# Calculated lattice parameter a and lattice parameter b for crystals of space group P2 that contain chlorine

The table covers 18 crystals of space group P2 that contain chlorine. For each one it lists the lattice parameter a and lattice parameter b, as calculated in VASP with PBE+D3(BJ).

| crystal | a (Å) | b (Å) |
|---|---|---|
| LaTaCl8 | 5.9582 | 7.706 |
| ZrHfI4Cl4 | 6.5340 | 8.074 |
| YTaBr4Cl4 | 6.3764 | 7.679 |
| YTaCl8 | 6.2326 | 7.428 |
| ZrHfCl4F4 | 5.6773 | 7.036 |
| TiBr3Cl | 6.0968 | 7.635 |
| HfTiCl8 | 6.0500 | 7.315 |
| ZrHfBr4Cl4 | 6.3378 | 7.652 |
| TaGaCl8 | 5.6937 | 8.093 |
| LuTaCl8 | 6.1910 | 7.350 |
| TaAlCl8 | 5.6716 | 8.126 |
| HfTiBr6Cl2 | 6.2332 | 7.706 |
| HfSnCl8 | 6.1829 | 7.366 |
| TiBr2Cl2 | 6.0750 | 7.445 |
| ScTaCl8 | 6.1200 | 7.271 |
| ZrHfCl8 | 6.1927 | 7.395 |
| HfVCl8 | 6.0462 | 7.193 |
| TaBiCl8 | 6.2412 | 7.630 |

The largest lattice parameter a in the table belongs to ZrHfI4Cl4, at 6.5340 Å, and the smallest to TaAlCl8, at 5.6716 Å. If you look for a link between lattice parameter b and lattice parameter a in these data, you will not find a clear one.